## Computed formation energy and volume per atom of crystals of space group R3m

Using UPET with PET-MAD-S 1.6, we calculated the formation energy and volume per atom of 11 crystals of space group R3m. Here are the numbers. Unlike the other columns, the mean atomic mass is simply worked out from the formula.

<table>
<tr><th>crystal</th><th>mean atomic mass (u)</th><th>formation energy (eV/atom)</th><th>volume per atom (Å³)</th></tr>
<tr><td>Hg5Te4S</td><td>154.54</td><td>-0.19</td><td>33.64</td></tr>
<tr><td>Cd2Hg5Te7</td><td>151.50</td><td>-0.32</td><td>35.45</td></tr>
<tr><td>Ga2BiSb</td><td>117.55</td><td>-0.13</td><td>30.53</td></tr>
<tr><td>HfTaCN</td><td>96.36</td><td>-1.28</td><td>11.52</td></tr>
<tr><td>TaSiGe2</td><td>88.57</td><td>0.61</td><td>22.86</td></tr>
<tr><td>Sb2AsP</td><td>87.35</td><td>0.27</td><td>27.52</td></tr>
<tr><td>Ge3Sn3C2</td><td>74.76</td><td>0.69</td><td>20.77</td></tr>
<tr><td>InBAs2</td><td>68.87</td><td>0.14</td><td>20.48</td></tr>
<tr><td>BSbAsP</td><td>59.62</td><td>0.03</td><td>19.23</td></tr>
<tr><td>BeSiAs2</td><td>46.74</td><td>-0.24</td><td>19.05</td></tr>
<tr><td>Si5C3</td><td>22.06</td><td>0.20</td><td>12.35</td></tr>
</table>

For the volume per atom, the range runs from 11.52 Å³ for HfTaCN up to 35.45 Å³ for Cd2Hg5Te7. On the whole, the mean atomic mass goes up with the volume per atom: where the volume per atom is larger, the mean atomic mass is mostly higher too. The trend does not hold for InBAs2 and HfTaCN. The volume per atom is 20.48 Å³ for InBAs2 and 11.52 Å³ for HfTaCN, while the mean atomic mass is 68.87 u for InBAs2, which is lower than the 96.36 u of HfTaCN. On average, the volume per atom is 14.88 Å³ for the 3 crystals that contain carbon and 26.09 Å³ for all others.